### Computed density and mean nearest-neighbour distance of crystals of space group Imma that contain oxygen

For 20 crystals of space group Imma that contain oxygen I ran rigid-ion Morse calculations in LAMMPS. The table gives the resulting density and mean nearest-neighbour distance. The mean atomic mass column comes straight from the formula.

\begin{tabular}{lrrr}
\hline
crystal & density (g/cm³) & mean nearest-neighbour distance (Å) & mean atomic mass (u) \\
\hline
BaSnO3 & 7.2 & 2.2335 & 60.8 \\
Zn2SnO4 & 6.6 & 2.0166 & 44.8 \\
SrSnO3 & 6.3 & 2.1590 & 50.9 \\
BaZrO3 & 6.2 & 2.2719 & 55.3 \\
BaZrGe2O7 & 6.2 & 1.9615 & 44.2 \\
BaSrO2 & 5.6 & 2.6340 & 64.2 \\
BaTi2SnO7 & 5.6 & 2.0095 & 42.2 \\
MgZnO2 & 5.4 & 2.0966 & 30.4 \\
SrZrO3 & 5.3 & 2.1879 & 45.4 \\
TiZnO3 & 5.3 & 1.9449 & 32.2 \\
CrFeCoO4 & 5.3 & 1.9756 & 33.0 \\
BaZrTi2O7 & 5.2 & 2.0142 & 39.7 \\
TiMnZnO4 & 4.9 & 1.9746 & 33.2 \\
CaMnSnO4 & 4.8 & 2.0969 & 39.7 \\
Mg2SnO4 & 4.7 & 2.0346 & 33.0 \\
Mg2ZrO4 & 4.0 & 2.0574 & 29.1 \\
CaTiO3 & 4.0 & 2.0304 & 27.2 \\
MgAl2O4 & 3.7 & 1.8146 & 20.3 \\
ScAlMgO4 & 3.5 & 1.9633 & 22.9 \\
Mg2SiO4 & 3.4 & 1.7696 & 20.1 \\
\hline
\end{tabular}

- The mean nearest-neighbour distance ranges from 1.7696 Å for Mg2SiO4 to 2.6340 Å for BaSrO2.
- Crystals with a higher mean atomic mass mostly have a larger mean nearest-neighbour distance too.
- BaZrGe2O7 and Mg2ZrO4 go against this. BaZrGe2O7 has the higher mean atomic mass (44.2 u against 29.1 u), yet its mean nearest-neighbour distance is smaller: 1.9615 Å against 2.0574 Å.
- I see one more departure in BaTi2SnO7 and MgZnO2. Although BaTi2SnO7 has the higher mean atomic mass at 42.2 u (MgZnO2: 30.4 u), the mean nearest-neighbour distance of BaTi2SnO7 is smaller, at 2.0095 Å compared with 2.0966 Å for MgZnO2.